**Maximum shift of a host atom, maximum atomic spin moment and maximum gap near the Fermi level for point defects in crystals that contain tantalum**

These are my PBE results from the unnamed code for 8 point defects in crystals that contain tantalum, listing the maximum shift of a host atom, maximum atomic spin moment and maximum gap near the Fermi level of each.

| crystal | crystal structure | defect | max. shift of a host atom (Å) | max. spin moment of an atom (μB) | max. gap near the Fermi level (eV) |
|---|---|---|---|---|---|
| NaLiTaNbO6 | R3 | Nb vacancy, cell of 39 atoms | 0.54 | 0.563 | 2.13 |
| TaInO4 | P2/c | In vacancy, cell of 23 atoms | 0.23 | 0.674 | 3.31 |
| YTaO4 | P2/c | Ta vacancy, cell of 23 atoms | 0.33 | 1.024 | 3.08 |
| Ba2LaTaO6 | R-3 | Ba vacancy, cell of 29 atoms | 0.22 | 0.190 | 3.80 |
| TaNbAl2O8 | Pnc2 | Ta vacancy, cell of 47 atoms | 0.28 | 0.764 | 1.85 |
| LiTaO3 | R3c | Ta vacancy, cell of 39 atoms | 0.86 | 0.847 | 2.44 |
| Li2TaNbO6 | R3 | Ta vacancy, cell of 39 atoms | 0.68 | 0.849 | 2.20 |
| Sc2TaNbO8 | P2 | Cu interstitial, cell of 25 atoms | 0.18 | 0.176 | 1.46 |

The maximum shift of a host atom and the maximum atomic spin moment follow each other fairly well: a larger maximum shift of a host atom mostly means a larger maximum atomic spin moment, with some exceptions. It doesn't hold for every pair. For the Nb vacancy in NaLiTaNbO6 I get a maximum shift of a host atom of 0.54 Å and a maximum atomic spin moment of 0.563 μB, for the Ta vacancy in TaNbAl2O8 a maximum shift of a host atom of 0.28 Å and a maximum atomic spin moment of 0.764 μB, so the Nb vacancy in NaLiTaNbO6 has the larger maximum shift of a host atom but its maximum atomic spin moment is smaller.